The elastic constant C11, maximum zone-centre phonon frequency without LO shift and elastic constant C13 of 15 crystals that contain aluminium were computed with PET-MAD-S 1.6 in UPET. The table collects the results.

\begin{tabular}{lrrrr}
\hline
crystal & structure & C11 (GPa) & max. phonon at Γ, no LO shift (cm⁻¹) & C13 (GPa) \\
\hline
ScAlGaN3 & I4mm & 471.8 & 745 & 153.57 \\
NbAl2Ru3 & P-3m1 & 367.8 & 312 & 141.93 \\
TiAlWC & R3m & 273.4 & 648 & 110.65 \\
V2Al & I4/mmm & 213.7 & 341 & 98.69 \\
Al3Cu4Ag3 & P3m1 & 165.3 & 317 & 71.47 \\
Al3B2AsN6 & P3m1 & 259.9 & 1064 & 64.42 \\
Al2AsP & P-4m2 & 139.8 & 409 & 53.89 \\
Al2In3Ag3 & P-6m2 & 50.6 & 232 & 53.02 \\
Al2GaSbAs2 & I-4m2 & 113.2 & 361 & 45.32 \\
Al3Ga2InP6 & P31m & 143.8 & 420 & 35.10 \\
Al4Sb2AsP & P3m1 & 106.1 & 418 & 30.49 \\
Al2SbAs & P3m1 & 102.1 & 351 & 28.47 \\
Al2GaBSb4 & P3m1 & 100.5 & 534 & 26.95 \\
Al2GaSb3 & P3m1 & 91.6 & 323 & 26.90 \\
AlGaIn2Sb4 & P3m1 & 80.5 & 313 & 23.62 \\
\hline
\end{tabular}

There is a tendency for the elastic constant C13 to increase with the elastic constant C11. Al2SbAs and Al2In3Ag3 go against this tendency. The elastic constant C11 of Al2SbAs is higher (102.1 GPa against 50.6 GPa), yet its elastic constant C13 is lower (28.47 GPa against 53.02 GPa). Averaged over the 6 crystals that contain antimony, the elastic constant C11 is 99.0 GPa. The other crystals average 231.8 GPa.